# Tabulated minimum direct gap, ionisation energy and electron affinity for films that contain oxygen

For 10 films that contain oxygen, the minimum direct gap, ionisation energy and electron affinity were calculated with HSEsol in VASP, and the results are collected in the following table. The structures used here had previously been relaxed with HSE06.

```
crystal	crystal structure	film	minimum direct gap (eV)	ionisation energy (eV)	electron affinity (eV)
SiO2(110)	rutile	8.9 Å	5.57	9.0	3.463
ZnMoO4(001)	P2/c	9.7 Å	4.74	9.0	4.365
SnO2(101)	rutile	10.7 Å	2.23	8.4	6.131
GaSiO3(11-20)	P-31m	9.4 Å	4.70	8.2	3.535
Ga2O3(010)	Pbcn	10.0 Å	2.64	7.8	5.150
NbAlO4(010)	P2_12_12	9.9 Å	3.90	7.7	3.788
CaAl2O4(010)	P2_1/m	3.8 Å	5.31	6.4	1.265
Mg2ZnCdO4(11-20)	P3m1	5.0 Å	3.09	6.4	3.345
ZnAlNO(100)	Pca2_1	8.2 Å	3.14	6.3	3.262
KTlO(010)	C2/m	5.4 Å	1.50	3.7	2.156
```

The comparison of CaAl2O4(010) with ZnAlNO(100) is instructive. With an ionisation energy of 6.4 eV and 6.3 eV, respectively, the two are almost alike in this respect, but their electron affinities of 1.265 eV and 3.262 eV are clearly distinct. In general, a higher ionisation energy is accompanied by a larger electron affinity, although the relation is not strict. Comparison of SiO2(110) with Ga2O3(010) shows a departure from this pattern. The ionisation energy of SiO2(110) is higher (9.0 eV compared with 7.8 eV), whereas its electron affinity is smaller (3.463 eV compared with 5.150 eV).